The table lists the minimum direct gap and effective electron mass of 7 crystals that contain oxygen, calculated with WC in SIESTA. A relaxation with r2SCAN provides the crystal structures used here. We obtain the mean atomic mass from the formula, not from the calculations.

\begin{tabular}{lrrrr}
\hline
crystal & structure & mean atomic mass (u) & minimum direct gap (eV) & electron mass (mₑ) \\
\hline
HfSiSn2O8 & Cmmm & 47.67 & 2.03 & 0.289 \\
SnO2 & P6\_222 & 50.24 & 1.83 & 0.337 \\
MgZn2CdSi2O8 & C2 & 32.26 & 2.71 & 0.344 \\
BaAlBO3F2 & P-62c & 32.64 & 6.44 & 0.452 \\
KYHf2O6 & P4/mmm & 58.10 & 3.32 & 0.490 \\
SiGeSnO6 & P1 & 35.05 & 3.09 & 0.491 \\
Ba3Ta2ZnO9 & P-3m1 & 65.55 & 3.55 & 0.775 \\
\hline
\end{tabular}

The minimum direct gap peaks at 6.44 eV for BaAlBO3F2 and bottoms out at 1.83 eV for SnO2. In most pairs of crystals, the one with the larger effective electron mass also has the larger minimum direct gap. SiGeSnO6 breaks the pattern relative to BaAlBO3F2. Its effective electron mass is larger (0.491 mₑ against 0.452 mₑ), and still its minimum direct gap is smaller (3.09 eV against 6.44 eV). We split the table: the 3 crystals that contain tin average 2.32 eV in minimum direct gap, the others 4.00 eV.